Calculated densities of states near the Fermi level for crystals of space group Pm-3m that contain carbon

The following 6 crystals of space group Pm-3m that contain carbon were calculated with WC. The program was GPAW. The table shows their densities of states near the Fermi level. The mean atomic mass depends only on the formula. It is therefore not an outcome of the calculations.

```
crystal,DOS within 0.2 eV of the Fermi level (states/eV per atom),mean atomic mass (u)
Lu3InC,0.133,130.35
Mn3InC,0.854,58.33
ZnCo3C,0.756,50.84
Mn3GaC,0.710,49.31
ZnFe3C,0.698,48.99
Mn3AlC,0.719,40.76
```

Here the mean atomic mass does not follow the density of states near the Fermi level in any clear way.